# Density of states near the Fermi level, density and volume per atom of crystals that contain ruthenium

For 9 crystals that contain ruthenium, the table gives the density of states near the Fermi level, density and volume per atom as obtained from PBE calculations carried out with VASP 6.6.1.

| crystal | structure | DOS within 0.2 eV of the Fermi level (states/eV per atom) | density (g/cm³) | volume per atom (Å³) |
|---|---|---|---|---|
| Ru6SiGe | P4/mmm | 1.69 | 10.612 | 13.8 |
| NbAgRu2 | Heusler | 1.31 | 10.682 | 15.7 |
| NbRu | P4/mmm | 1.20 | 10.094 | 16.0 |
| TiNb3Ru4 | P4/mmm | 1.13 | 9.727 | 15.6 |
| Al3Ni3Ru2 | Pmm2 | 0.92 | 7.518 | 12.7 |
| Ru3Mo | Cu3Au type | 0.91 | 11.669 | 14.2 |
| Co3Cu5Ru2 | P-6m2 | 0.84 | 9.534 | 12.1 |
| Cu3Ru | R-3m | 0.76 | 9.593 | 12.6 |
| RuPbO3 | R3m | 0.54 | 9.227 | 12.8 |

- The volume per atom and the density go roughly hand in hand: a larger volume per atom usually comes with a higher density.
- NbRu and Ru3Mo show that the rule can fail. The volume per atom is larger for NbRu (16.0 Å³) than for Ru3Mo (14.2 Å³), whereas the density is lower for NbRu (10.094 g/cm³) than for Ru3Mo (11.669 g/cm³).
- For any crystal, the density is the ratio of the mean atomic mass to the volume per atom. In units of u and Å³, this ratio must be multiplied by 1.6605 to express the density in g/cm³.
- Of the crystals listed, Ru3Mo has the highest density, 11.669 g/cm³, and Al3Ni3Ru2 the lowest, 7.518 g/cm³.
- Al3Ni3Ru2 and Cu3Ru have nearly the same volume per atom (12.7 Å³ and 12.6 Å³), but clearly different values of density, 7.518 g/cm³ and 9.593 g/cm³.